**Computed values for point defects in crystals that contain indium: defect formation energy and maximum gap near the Fermi level**

The table lists the defect formation energy and maximum gap near the Fermi level of 10 point defects in crystals that contain indium. The values were calculated with PBE in GPAW.

| crystal | crystal structure | defect | defect formation energy (eV) | max. gap near the Fermi level (eV) |
|---|---|---|---|---|
| InSb | zinc blende | Sb vacancy, cell of 31 atoms | 2.0 | 0.2 |
| Sc4InN5 | C2/m | N vacancy (next to 2 In and 4 Sc), cell of 29 atoms | 2.1 | 0.5 |
| In2O3 | Ia-3 | O interstitial, cell of 41 atoms | 1.7 | 0.6 |
| AlIn2As3 | I-4m2 | As vacancy (next to 2 Al and 2 In), cell of 29 atoms | 3.0 | 0.6 |
| InBiSe3 | – | In vacancy, sheet, cell of 19 atoms | 3.6 | 0.9 |
| YSc2InN4 | C2/m | Sc-on-Y antisite, cell of 32 atoms | −0.3 | 1.0 |
| InCl | Cmcm | Cl vacancy, cell of 23 atoms | 2.9 | 1.2 |
| NaInO2 | R-3m | O interstitial, +2.4% biaxial strain in the (0001) plane, cell of 29 atoms | 1.1 | 1.3 |
| Sc3In2N5 | C2/m | O interstitial, cell of 31 atoms | 0.8 | 1.6 |
| MgAlInO4 | R3m | In-on-Al antisite, cell of 28 atoms | 4.1 | 2.4 |

Knowing the maximum gap near the Fermi level of a crystal in this table says little about its defect formation energy. The table holds 3 crystals that contain oxygen. The mean maximum gap near the Fermi level is 1.4 eV for these and 0.9 eV for the rest. Among these crystals, the maximum gap near the Fermi level is largest for the In-on-Al antisite in MgAlInO4 and smallest for the Sb vacancy in InSb. The values are 2.4 eV and 0.2 eV.

The defect energies assume neutral defects. Atoms are exchanged with the pure elements.